Substitution energy, distance to the site's neighbours and change in volume per atom computed for a set of point defects in crystals that contain manganese

Computed values of the substitution energy, distance to the site's neighbours and change in volume per atom are given for 11 point defects in crystals that contain manganese. We used PET-OMat-S within UPET 0.3.1.

| crystal | crystal structure | defect | substitution energy (eV) | mean distance to neighbours (Å) | change in volume (%) |
|---|---|---|---|---|---|
| MnCoTe | half-Heusler | Ni-doped, cell of 24 atoms | −0.036 | 2.58 | 0.88 |
| MnPtSb | half-Heusler | Sn-doped, cell of 24 atoms | −0.079 | 2.71 | −0.27 |
| MnBe2Co | Heusler | Ru-doped, cell of 32 atoms | 0.248 | 2.36 | 1.90 |
| MnPd | CsCl type | Fe-doped, cell of 32 atoms | 0.571 | 2.67 | −0.43 |
| Mn3Al10 | P6_3/mmc | Re-doped, cell of 26 atoms | 0.157 | 2.66 | 1.89 |
| Mn3Cd2Te5 | R3m | Se-doped, cell of 30 atoms | −0.406 | 2.63 | −1.47 |
| MnB2 | P6/mmm | Ga-doped, cell of 24 atoms | 3.371 | 1.97 | 6.77 |
| MnAl12 | Im-3 | Ge-doped, cell of 26 atoms | 0.387 | 2.81 | −0.03 |
| LuMnCoSi2 | I-4m2 | Ti-doped, cell of 25 atoms | 1.171 | 3.03 | −1.80 |
| MnFeCo6 | Pmm2 | Ni-doped, cell of 32 atoms | −0.012 | 2.49 | 0.18 |
| Mn3PdTe4 | C2/m | Li-doped, cell of 32 atoms | −1.480 | 2.91 | −0.01 |

We observe an inverse trend between the distance to the site's neighbours and the change in volume per atom. Exceptions may occur. Li-doped Mn3PdTe4 and Se-doped Mn3Cd2Te5 run against this trend. Li-doped Mn3PdTe4 has the larger distance to the site's neighbours (2.91 Å against 2.63 Å). Yet its change in volume per atom is larger (−0.01 % against −1.47 %). Ti-doped LuMnCoSi2 has the largest distance to the site's neighbours in the table, at 3.03 Å. Ga-doped MnB2 has the smallest, at 1.97 Å.

The pure elements serve as the source and sink of atoms for each defect energy. All defects are neutral.